**Electron affinity and minimum direct gap of films that contain oxygen**

Listed below are the electron affinity and minimum direct gap of 10 films that contain oxygen, as calculated with PBE0@PBE in GPAW. For the crystal structures, a prior relaxation with PBEsol was used.

| crystal | crystal structure | film | electron affinity (eV) | minimum direct gap (eV) |
|---|---|---|---|---|
| SiGeO4(010) | Pc | 21.2 Å | 4.16 | 5.658 |
| SiO2(0001) | P3_121 | 5.5 Å | 3.84 | 6.289 |
| Ba2LaSbO6(010) | C2/m | 6.1 Å | 1.91 | 4.241 |
| HfO2(101) | P4_2/nmc | 8.8 Å | 1.47 | 7.040 |
| BeO(11-20) | wurtzite | 13.5 Å | 0.68 | 8.372 |
| Al2O3(0001) | – | 9 Å, Al at the surface | 1.09 | 7.323 |
| CO2(0001) | P3_121 | 6.1 Å | 2.89 | 8.314 |
| GeSnO4(001) | P-42_1m | 6.1 Å | 5.91 | 3.841 |
| Ba2PbO4(001) | I4/mmm | 6.6 Å | 1.81 | 3.901 |
| HfSiO4(010) | Cmmm | 13.0 Å | 4.78 | 4.145 |

Of all entries, GeSnO4(001) has the largest electron affinity (5.91 eV) and BeO(11-20) the smallest (0.68 eV). A larger minimum direct gap usually comes with a smaller electron affinity in this table, with some exceptions. Not every pair follows this. SiGeO4(010) has a larger minimum direct gap than Ba2PbO4(001), 5.658 eV against 3.901 eV, yet its electron affinity is larger: 4.16 eV against 1.81 eV. In the comparison of SiO2(0001) with Ba2LaSbO6(010), the tendency breaks down as well. The minimum direct gap is larger for SiO2(0001) (6.289 eV) than for Ba2LaSbO6(010) (4.241 eV), but the electron affinity of SiO2(0001), 3.84 eV, is larger than the 1.91 eV found for Ba2LaSbO6(010). Of the entries, 3 contain silicon. Their mean electron affinity is 4.26 eV, while the remaining crystals average 2.25 eV. A close match in minimum direct gap does not mean a close match in electron affinity. GeSnO4(001) has 3.841 eV and Ba2PbO4(001) 3.901 eV, yet the electron affinity is 5.91 eV for the one and 1.81 eV for the other.